Density and volume per atom of crystals of two elements

The table below gives calculated values of the density and volume per atom for 17 crystals of two elements. All calculations used PBEsol as implemented in VASP.

| crystal | density (g/cm³) | volume per atom (Å³) |
|---|---|---|
| Nb2As3 (C2/m) | 7.34 | 18.57 |
| CeSb (rock salt) | 7.10 | 30.61 |
| SiGe5 (P2_1) | 5.43 | 19.93 |
| W3Mo (P2/m) | 17.19 | 15.63 |
| TaRu2 (P6_422) | 14.14 | 14.99 |
| Pd7Sb (Fm-3m) | 11.88 | 15.15 |
| Al5Sn2 (I4/mmm) | 4.53 | 19.50 |
| Ca3La (Cu3Au type) | 2.73 | 39.37 |
| Ce3Hg (I4/mmm) | 10.41 | 24.77 |
| FeNi (Imma) | 8.81 | 10.80 |
| Hf5Ta (P-62m) | 14.23 | 20.88 |
| SiGe (P2_1) | 4.41 | 18.94 |
| LiZn (Fd-3m) | 4.32 | 13.90 |
| LiC (P6_3/mmc) | 1.44 | 10.96 |
| Ti2Cu3 (I4/mmm) | 7.10 | 13.39 |
| CuS (Cccm) | 4.54 | 17.47 |
| Ga3Cd5 (R-3m) | 8.00 | 20.01 |

The density and the volume per atom do not appear to be related in any systematic way here. Density is the mean atomic mass divided by the volume per atom. With the mass in u and the volume in Å³, multiplying by 1.6605 gives the density in g/cm³. The volume per atom ranges from 10.80 Å³ for FeNi to 39.37 Å³ for Ca3La.